Calculated band gap and density of crystals of space group R-3m

Using r2SCAN in VASP, we obtained the band gap and density of 11 crystals of space group R-3m. The table shows them. Unlike the other columns, the mean atomic mass needs no calculation. The formula gives it.

| crystal | band gap (eV) | density (g/cm³) | mean atomic mass (u) |
|---|---|---|---|
| Pt3Te4 | 0.00 | 10.60 | 157 |
| As2Te | 0.00 | 6.38 | 92 |
| MnO | 1.71 | 6.22 | 35 |
| Ga | 0.00 | 6.10 | 70 |
| Sb2H | 0.00 | 5.91 | 82 |
| I | 0.00 | 5.62 | 127 |
| CsPbCl3 | 4.64 | 4.10 | 89 |
| TiAl | 0.00 | 3.87 | 37 |
| NaI | 2.39 | 3.67 | 75 |
| BN | 0.00 | 2.75 | 12 |
| Cs | 0.00 | 1.76 | 133 |

The density ranges from 1.76 g/cm³ for Cs to 10.60 g/cm³ for Pt3Te4. Here, knowing the density says little about the mean atomic mass.